### Computed density, minimum optical phonon frequency and elastic constant C44 for crystals of four elements

Calculations with PET-OMAD-S, carried out in UPET, provided the density, minimum optical phonon frequency and elastic constant C44 of the 12 crystals of four elements given in the table.

\begin{tabular}{lrrrr}
\hline
crystal & structure & density (g/cm³) & min. optical phonon at Γ (cm⁻¹) & C44 (GPa) \\
\hline
Li2TaAsO6 & R-3 & 6.25 & 83.8 & 130.7 \\
ScAl2InN4 & R3m & 5.56 & 117.7 & 109.6 \\
TaRuWMo & F-43m & 15.11 & 132.3 & 109.3 \\
Sc3Al2GaN6 & R3 & 3.82 & 133.1 & 66.1 \\
YScAl2P4 & R-3m & 3.60 & 42.9 & 55.5 \\
Ga2In3AsN6 & P3m1 & 6.40 & 47.2 & 47.2 \\
NbAlAgRu & F-43m & 8.83 & 98.7 & 41.8 \\
Li3Zr2Ir3B & R3m & 10.63 & 78.3 & 36.9 \\
Al6SbAs4P & P3m1 & 3.63 & 38.0 & 28.6 \\
GaCuBTe4 & I-4 & 6.19 & 61.3 & 25.0 \\
Na2CdSnTe4 & I-42m & 5.51 & 36.0 & 9.6 \\
Ba2CaReS6 & I4/m & 4.82 & 44.6 & 0.2 \\
\hline
\end{tabular}

Of the crystals listed, Sc3Al2GaN6 has the highest minimum optical phonon frequency (133.1 cm⁻¹) and Na2CdSnTe4 the lowest minimum optical phonon frequency (36.0 cm⁻¹). The minimum optical phonon frequencies and elastic constants C44 in the table are broadly correlated: crystals with a higher minimum optical phonon frequency mostly show a higher elastic constant C44. An exception to this trend is Sc3Al2GaN6: its minimum optical phonon frequency is higher than that of Li2TaAsO6 (133.1 cm⁻¹ vs 83.8 cm⁻¹), yet its elastic constant C44 is lower (66.1 GPa vs 130.7 GPa).